Ionisation energy and band gap of films that contain indium

This data set lists the ionisation energy and band gap of 20 films that contain indium, all calculated with PBE in VASP.

| crystal | crystal structure | film | ionisation energy (eV) | band gap (eV) |
|---|---|---|---|---|
| YScInN3(010) | Imm2 | 9.5 Å | 3.881 | 1.267 |
| AlGaInAs3(010) | – | 10 Å, As at the surface | 4.959 | 0.808 |
| InBPN(11-20) | P3m1 | 6.8 Å | 4.824 | 0.476 |
| AlInO3(010) | Cc | 9.2 Å | 6.558 | 2.022 |
| In5As2P3(100) | Imm2 | 6.4 Å | 5.083 | 0.647 |
| ScInN2(010) | Pmmn | 4.6 Å | 4.131 | 1.163 |
| ScAlInN3(11-20) | P3m1 | 9.4 Å | 4.505 | 0.368 |
| InP(110) | – | 8 Å, P at the surface | 5.237 | 1.218 |
| In5AsP4(100) | I-4m2 | 8.5 Å | 5.123 | 1.077 |
| In2SbP(110) | – | 8 Å, Sb at the surface | 4.278 | 0.637 |
| In2SbAs(11-20) | P3m1 | 9.1 Å | 4.894 | 0.869 |
| AlIn4SbP4(010) | Cm | 4.2 Å | 5.363 | 1.730 |
| Ga4InAs5(11-20) | R3m | 4.1 Å | 5.210 | 1.505 |
| AgInTe2(110) | I-42d | 9.3 Å | 5.166 | 0.985 |
| ScInO3(100) | C2/m | 11.6 Å | 6.127 | 1.950 |
| ZnAlInO4(11-20) | R3m | 6.6 Å | 6.232 | 1.727 |
| GaIn2As2N(100) | I-4m2 | 4.0 Å | 4.577 | 0.251 |
| Sc5InN6(010) | C2/m | 9.7 Å | 3.622 | 0.724 |
| InSb(10-10) | wurtzite | 4.0 Å | 4.834 | 1.079 |
| InBBiAs(11-20) | R3m | 4.1 Å | 4.722 | 0.760 |

Of all crystals in the table, AlInO3(010) has the highest ionisation energy (6.558 eV) and Sc5InN6(010) the lowest (3.622 eV). In most cases, a crystal whose ionisation energy is higher also has a band gap that is larger, although there are exceptions. Compare In5As2P3(100) with YScInN3(010). Although In5As2P3(100) has the higher ionisation energy (5.083 eV, against 3.881 eV for YScInN3(010)), its band gap of 0.647 eV is smaller than the 1.267 eV of YScInN3(010). Among the crystals, 3 contain oxygen. Their mean ionisation energy is 6.306 eV, compared with 4.730 eV for the others.